We ran vdW-DF-cx calculations in SIESTA 5.4.2 for 8 crystals of space group I-4m2, and the table shows the resulting density and mean nearest-neighbour distance. The mean atomic mass is not a calculated result. It follows directly from the formula.

<table>
<tr><th>crystal</th><th>mean atomic mass (u)</th><th>density (g/cm³)</th><th>mean nearest-neighbour distance (Å)</th></tr>
<tr><td>Ge2Pb3C</td><td>129.81</td><td>7.69</td><td>2.586</td></tr>
<tr><td>GeBiSbSe4</td><td>102.75</td><td>6.26</td><td>2.853</td></tr>
<tr><td>Cd2HgSe3</td><td>110.39</td><td>6.22</td><td>2.671</td></tr>
<tr><td>Ge5Sn</td><td>80.31</td><td>5.17</td><td>2.539</td></tr>
<tr><td>SiGe5</td><td>65.21</td><td>4.67</td><td>2.462</td></tr>
<tr><td>Mg2Co3O5</td><td>30.54</td><td>4.44</td><td>1.943</td></tr>
<tr><td>ZrTiO4</td><td>33.85</td><td>4.36</td><td>1.985</td></tr>
<tr><td>Al3As2P</td><td>43.63</td><td>3.20</td><td>2.440</td></tr>
</table>

Looking at mean atomic mass and mean nearest-neighbour distance side by side, most crystals with a higher mean atomic mass also show a larger mean nearest-neighbour distance. An example that goes the other way: the mean atomic mass of Ge2Pb3C (129.81 u) is higher than that of GeBiSbSe4 (102.75 u), and still Ge2Pb3C has a smaller mean nearest-neighbour distance, 2.586 Å compared with 2.853 Å.